## Calculated density and mean nearest-neighbour distance: crystals that contain lanthanum

The density and mean nearest-neighbour distance in the following table are calculated values. They were obtained with PBEsol in VASP for 9 crystals that contain lanthanum.

| crystal | structure | density (g/cm³) | mean nearest-neighbour distance (Å) |
|---|---|---|---|
| La2CoSnO6 | P4/mmm | 7.4 | 2.0810 |
| LaWAs3 | R-3c | 8.2 | 2.5985 |
| La4Pb3 | I-43d | 8.4 | 3.2497 |
| LaCoNiGe2 | I-4m2 | 7.9 | 2.5232 |
| La2TeO6 | R-3 | 6.5 | 2.0288 |
| LaTiO3 | P3m1 | 6.1 | 2.1483 |
| La2PbS4 | I-42d | 6.2 | 2.9004 |
| La2HC | R-3m | 6.4 | 2.6316 |
| LaAs | P6_3/mmc | 5.1 | 2.9719 |

The mean nearest-neighbour distance ranges from 2.0288 Å for La2TeO6 to 3.2497 Å for La4Pb3. For these crystals, knowing the density tells you little about the mean nearest-neighbour distance. The density is practically the same for La2TeO6 (6.5 g/cm³) and for La2HC (6.4 g/cm³). Even so, the mean nearest-neighbour distance of La2TeO6 is 2.0288 Å and that of La2HC is 2.6316 Å.